The table below contains 9 films with (11-20) faces. For each of them it gives the band gap, mean nearest-neighbour distance and ionisation energy, which were calculated with PBE using GPAW.

| crystal | crystal structure | film | band gap (eV) | mean nearest-neighbour distance (Å) | ionisation energy (eV) |
|---|---|---|---|---|---|
| TaGaC2(11-20) | R3m | 3.4 Å | 0.826 | 1.970 | 4.21 |
| Al2InSb3(11-20) | P3m1 | 9.0 Å | 0.848 | 2.708 | 4.79 |
| In4SbAsP2(11-20) | – | 9 Å, As at the surface | 0.832 | 2.627 | 4.99 |
| InCuO2(11-20) | R3m | 3.5 Å | 0.829 | 1.961 | 5.18 |
| InP(11-20) | wurtzite | 8.4 Å | 1.434 | 2.538 | 5.39 |
| Zn2SeS(11-20) | R3m | 7.9 Å | 2.116 | 2.336 | 5.90 |
| CdHgS2(11-20) | P3m1 | 4.2 Å | 1.871 | 2.476 | 5.94 |
| CdS(11-20) | wurtzite | 6.3 Å | 1.974 | 2.498 | 6.09 |
| BaCaF4(11-20) | R-3m | 4.2 Å | 5.718 | 2.326 | 6.84 |

The band gap ranges from 0.826 eV for TaGaC2(11-20) to 5.718 eV for BaCaF4(11-20). Crystals with a higher ionisation energy mostly have a larger band gap as well, though not in every case.

Compare InCuO2(11-20) with Al2InSb3(11-20). Although InCuO2(11-20) has the higher ionisation energy (5.18 eV, against 4.79 eV for Al2InSb3(11-20)), its band gap of 0.829 eV is smaller than the 0.848 eV of Al2InSb3(11-20). The 4 crystals that contain indium have a mean band gap of 0.986 eV, and the others one of 2.501 eV.